The values in the table below are the electron affinity, surface energy, ionisation energy and band gap of 6 films with (11-20) faces, calculated with PBE using SIESTA.

```
crystal,crystal structure,film,electron affinity (eV),surface energy (J/m²),ionisation energy (eV),band gap (eV)
ZrSiC2(11-20),R3m,9.9 Å,2.577,1.27,3.32,0.7
Li2TaNbO6(11-20),R-3,7.8 Å,4.181,1.19,6.81,2.6
ZnO(11-20),wurtzite,6.6 Å,4.279,1.12,6.00,1.7
Sr2PH(11-20),P3m1,6.6 Å,1.655,0.65,2.87,1.2
Na3Li3Bi2(11-20),P-6m2,5.2 Å,2.053,0.33,2.68,0.6
Zn3Cd2Te2S3(11-20),R3m,6.3 Å,3.562,0.24,5.47,1.9
```

The ionisation energy and the band gap broadly go together here, so that a higher ionisation energy usually comes with a larger band gap. ZrSiC2(11-20) and Sr2PH(11-20) go against the trend. With an ionisation energy of 3.32 eV, ZrSiC2(11-20) lies above Sr2PH(11-20) at 2.87 eV, while its band gap is smaller, at 0.7 eV against 1.2 eV.